# Data for sulfur-doped crystals that contain selenium: substitution energy, change in volume per atom and distance to the site's neighbours

Listed below are 13 sulfur-doped crystals that contain selenium with their substitution energy, change in volume per atom and distance to the site's neighbours. All values were computed with PET-OMat-S using UPET.

| crystal | crystal structure | defect | substitution energy (eV) | change in volume (%) | mean distance to neighbours (Å) |
|---|---|---|---|---|---|
| CuBSe2 | I-42d | S-doped, cell of 32 atoms | -0.406 | -1.20 | 1.96 |
| Ti3Se4 | P6_3/m | S-doped, cell of 28 atoms | -0.353 | -0.71 | 2.47 |
| Nb4VSe8 | P6_3/mmc | S-doped, cell of 26 atoms | -0.335 | -0.42 | 2.47 |
| MnCdSe2 | Cm | S-doped, cell of 32 atoms | -0.129 | -0.86 | 2.54 |
| Ga2HgSe4 | I-4 | S-doped, cell of 35 atoms | -0.051 | -0.64 | 2.43 |
| ZnCd3Se4 | P-43m | S-doped, cell of 32 atoms | -0.048 | -0.86 | 2.54 |
| MgZn2HgSe4 | Pmm2 | S-doped, cell of 32 atoms | -0.029 | -0.90 | 2.50 |
| Ag4TeSe5 | I4/m | S-doped, cell of 30 atoms | 0.080 | 0.20 | 2.77 |
| AgSnSe2 | R-3m | S-doped, cell of 28 atoms | 0.080 | -0.76 | 2.80 |
| Sn3Te2Se | P-3m1 | S-doped, cell of 24 atoms | 0.081 | 0.55 | 3.03 |
| PbSe | rock salt | S-doped, cell of 32 atoms | 0.083 | -0.61 | 3.05 |
| In2TeSe | R-3m | S-doped, cell of 28 atoms | 0.149 | -0.90 | 2.93 |
| Hg3Te2Se | I-4m2 | S-doped, cell of 30 atoms | 0.223 | -0.83 | 2.66 |

- A larger distance to the site's neighbours mostly goes with a higher substitution energy in these crystals.
- Counter to this, S-doped Sn3Te2Se combines a larger distance to the site's neighbours than S-doped Hg3Te2Se (3.03 Å against 2.66 Å) with a lower substitution energy (0.081 eV against 0.223 eV).
- Mean substitution energy: 0.133 eV for the 4 crystals that contain tellurium, -0.132 eV for the rest.

The defects are neutral. Their energies refer to atoms exchanged with the pure elements.